# Crystals that contain germanium compared by band gaps

Take 9 crystals that contain germanium. Their band gaps were worked out with PBEsol in PySCF 2.15.1, and that is what the table shows. The geometries used here come from an earlier relaxation with PBE. The mean atomic mass isn't a result of the calculations. It follows directly from the formula.

```
crystal           mean atomic mass (u)  band gap (eV)
Si3Ge3N8 (P-6)                   29.59          3.148
Ge3C5 (P-43m)                    34.74          1.185
GeO2 (P6_222)                    34.88          2.835
Si2Ge (I-4m2)                    42.93          0.442
SiGe (P3m1)                      50.36          0.309
Si3Ge2Sn (P3m1)                  58.04          0.000
Si2Ge3Sn7 (P3m1)                 92.09          0.000
NdGaGe (P-6m2)                   95.53          0.000
GdGaGe (P-6m2)                   99.87          0.000
```

On the whole, the higher the mean atomic mass, the smaller the band gap, as a rule rather than without fail. An exception is GeO2: its mean atomic mass is higher than that of Ge3C5 (34.88 u against 34.74 u), yet its band gap is larger (2.835 eV against 1.185 eV). For Ge3C5 and GeO2 the mean atomic mass barely differs (34.74 u, 34.88 u), whereas the band gap clearly does (1.185 eV, 2.835 eV).

Keep in mind that PBEsol usually gives band gaps smaller than those measured.